**Calculated longitudinal speed of sound, elastic constant C13, Debye temperature and Poisson's ratio of crystals that contain copper**

The longitudinal speed of sound, elastic constant C13, Debye temperature and Poisson's ratio given here for 10 crystals that contain copper come from PET-OMat-S calculations in UPET 0.3.1.

| crystal | longitudinal speed of sound (km/s) | C13 (GPa) | elastic Debye temperature (K) | Poisson's ratio |
|---|---|---|---|---|
| AlCu2Mo3 (P4/mmm) | 5.428 | 146.1 | 320.71 | 0.39 |
| CoNiCu2 (P4mm) | 5.367 | 138.3 | 413.10 | 0.32 |
| AlCoCu (I4mm) | 5.914 | 133.5 | 454.43 | 0.31 |
| InCu2Au (P4/mmm) | 3.579 | 99.3 | 213.97 | 0.38 |
| CoCu2 (CdI2 type) | 5.163 | 86.2 | 388.95 | 0.33 |
| Co2Cu2Ag (R-3m) | 4.772 | 84.8 | 334.59 | 0.34 |
| InCuAuSb (P3m1) | 3.349 | 62.8 | 183.80 | 0.37 |
| Cu2AuAsS4 (P-42m) | 4.194 | 61.4 | 233.04 | 0.37 |
| InCuSe2 (I-42d) | 3.836 | 46.2 | 218.90 | 0.33 |
| CuAgSnBi (P3m1) | 2.868 | 42.1 | 147.78 | 0.38 |

The highest Poisson's ratio belongs to AlCu2Mo3 (0.39), the lowest Poisson's ratio to AlCoCu (0.31). Crystals with a higher Debye temperature mostly have a lower Poisson's ratio.

Against this, AlCu2Mo3 has a higher Debye temperature than InCuAuSb (320.71 K against 183.80 K) but a higher Poisson's ratio (0.39 against 0.37). Of the crystals, 4 contain cobalt. Their mean Poisson's ratio is 0.33, against 0.37 for the rest.